### Crystals of space group C2/m compared by densities of states near the Fermi level

This table gives densities of states near the Fermi level for 14 crystals of space group C2/m. None of these values are measured. They come from LDA calculations carried out in SIESTA 5.4.2. Before these calculations, the structures were relaxed with a different method, PBEsol. No calculation was needed for the mean atomic mass, since it follows from the formula.

```
crystal     DOS within 0.2 eV of the Fermi level (states/eV per atom)  mean atomic mass (u)
Pd5Si3Ge2                                                        0.34                  76.2
Pt5Si3Ge2                                                        0.36                 120.5
Zr4ZnPt                                                          0.70                 104.2
Mg4Ni3                                                           0.61                  39.0
ZrHf3N4                                                          0.31                  85.3
Al4Cu3                                                           0.35                  42.7
ZrW3N4                                                           0.49                  87.3
Hf4CuAg                                                          0.49                 147.6
Ni2Cu5                                                           0.51                  62.2
AlGaNi4Re2                                                       1.16                  88.0
WP2                                                              0.27                  81.9
ZrTaN2                                                           0.32                  75.0
Mg2Zn                                                            0.35                  38.0
Ni5Si3Ge2                                                        0.47                  52.3
```

Sorting the table by mean atomic mass does not bring the density of states near the Fermi level into any recognizable order.